The table lists the minimum direct gap, mean nearest-neighbour distance, ionisation energy and electron affinity of 12 films that contain oxygen, which we calculate with PBEsol in Quantum ESPRESSO 7.5.

| crystal | crystal structure | film | minimum direct gap (eV) | mean nearest-neighbour distance (Å) | ionisation energy (eV) | electron affinity (eV) |
|---|---|---|---|---|---|---|
| SrCa3O4(11-20) | R-3m | 5.2 Å | 1.4 | 2.336 | 3.2 | 1.79 |
| YScO3(100) | C2/m | 11.6 Å | 3.7 | 2.113 | 6.0 | 2.28 |
| La2ScAlO6(11-20) | R-3 | 8.3 Å | 3.7 | 1.997 | 5.9 | 2.32 |
| BaWO4(001) | I4_1/a | 9.4 Å | 4.6 | 1.935 | 7.0 | 2.41 |
| LiGaO2(11-20) | R-3m | 7.3 Å | 2.5 | 1.929 | 5.8 | 3.37 |
| TaRhO4(110) | I4_1md | 7.1 Å | 0.3 | 1.919 | 6.6 | 6.26 |
| MgTi2O5(001) | Cmcm | 15.0 Å | 2.6 | 1.856 | 6.1 | 3.86 |
| KCaCO3F(11-20) | P-6m2 | 10.2 Å | 4.1 | 1.764 | 5.8 | 1.66 |
| GeO2(100) | P4_12_12 | 5.0 Å | 3.6 | 1.762 | 8.4 | 4.86 |
| SiGeO4(100) | Cmmm | 6.1 Å | 3.3 | 1.742 | 8.2 | 4.94 |
| MgV2O6(110) | C2/m | 13.0 Å | 2.2 | 1.725 | 7.5 | 5.25 |
| TaPO5(100) | – | 10 Å, O at the surface | 2.7 | 1.628 | 7.6 | 5.04 |

The electron affinity is largest for TaRhO4(110), at 6.26 eV, and smallest for KCaCO3F(11-20), at 1.66 eV. We see ionisation energy and electron affinity move together in most rows: a crystal with a higher ionisation energy usually has a larger electron affinity. GeO2(100) and TaRhO4(110) go against this tendency. The ionisation energy of GeO2(100) is higher (8.4 eV against 6.6 eV), yet its electron affinity is smaller (4.86 eV against 6.26 eV). Likewise, YScO3(100) shows the higher ionisation energy (6.0 eV, compared with 5.8 eV for LiGaO2(11-20)), while its electron affinity is smaller: 2.28 eV against 3.37 eV for LiGaO2(11-20).